The table lists 11 crystals that contain potassium together with their linear thermal expansion coefficient at 300 K, Young's modulus and Grüneisen parameter, calculated with PET-OMAD-S in UPET.

| crystal | linear thermal expansion at 300 K (×10⁻⁶/K) | Young's modulus (GPa) | Grüneisen parameter at 300 K |
|---|---|---|---|
| RbK3Cl4 (Pm-3m) | 40 | 23.96 | 1.7 |
| RbKTe (half-Heusler) | 29 | 15.80 | 1.2 |
| RbKMg2F6 (Fm-3m) | 19 | 112.51 | 1.5 |
| KYTe2 (R-3m) | 20 | 44.48 | 1.4 |
| K2Mg2SbP (Imma) | 24 | 39.80 | 1.2 |
| K3LaY2Te6 (C2/m) | 20 | 38.15 | 1.4 |
| KBr (rock salt) | 43 | 20.02 | 1.6 |
| CsK3Br4 (Pm-3m) | 43 | 17.70 | 1.7 |
| K4CdAsP (R3m) | 33 | 19.61 | 1.4 |
| KNa7Se4 (P-43m) | 30 | 29.35 | 1.4 |
| K2HF (P4/mmm) | 38 | 34.07 | 1.4 |

A larger linear thermal expansion coefficient at 300 K goes, as a rule, with a lower Young's modulus. A counterexample is provided by RbK3Cl4 and RbKTe. The linear thermal expansion coefficient at 300 K is 40 ×10⁻⁶/K for RbK3Cl4 and 29 ×10⁻⁶/K for RbKTe, so that of RbK3Cl4 is larger. The Young's modulus is 23.96 GPa for RbK3Cl4 and 15.80 GPa for RbKTe, so that of RbK3Cl4 is higher. The Young's modulus ranges from 15.80 GPa for RbKTe to 112.51 GPa for RbKMg2F6.